The following table summarizes calculated lattice parameter a and band gap for 10 crystals of space group P3m1. The calculations employed PBE+D4 as implemented in VASP. The mean atomic mass is fixed by the chemical formula and therefore does not depend on the calculations.

<table>
<tr><th>crystal</th><th>mean atomic mass (u)</th><th>a (Å)</th><th>band gap (eV)</th></tr>
<tr><td>ZnHgTeS</td><td>106</td><td>4.242</td><td>0.0</td></tr>
<tr><td>Cu2SbI</td><td>94</td><td>4.313</td><td>0.0</td></tr>
<tr><td>Ga2SiTe</td><td>74</td><td>4.118</td><td>0.0</td></tr>
<tr><td>AlGaSbAs</td><td>73</td><td>4.152</td><td>0.3</td></tr>
<tr><td>Zn2Cd2SeS3</td><td>66</td><td>4.013</td><td>1.2</td></tr>
<tr><td>AlIn2P3</td><td>58</td><td>4.057</td><td>1.2</td></tr>
<tr><td>LiAgBrCl</td><td>58</td><td>4.188</td><td>2.1</td></tr>
<tr><td>Al2GaCu2</td><td>50</td><td>4.097</td><td>0.0</td></tr>
<tr><td>Ca2BrCl3</td><td>44</td><td>4.112</td><td>5.0</td></tr>
<tr><td>AlGa2P3</td><td>43</td><td>3.847</td><td>1.5</td></tr>
</table>

Among the crystals considered, Cu2SbI has the largest lattice parameter a (4.313 Å), while AlGa2P3 has the smallest (3.847 Å). The lattice parameter a generally follows the mean atomic mass, being larger in crystals whose mean atomic mass is higher. A counterexample is given by Zn2Cd2SeS3 and Ca2BrCl3. With a mean atomic mass of 66 u, Zn2Cd2SeS3 exceeds Ca2BrCl3 (44 u) in this respect, but its lattice parameter a, 4.013 Å, is smaller than the 4.112 Å found for Ca2BrCl3. Averaged over the 4 crystals that contain aluminium, the lattice parameter a is 4.038 Å. The other crystals average 4.164 Å.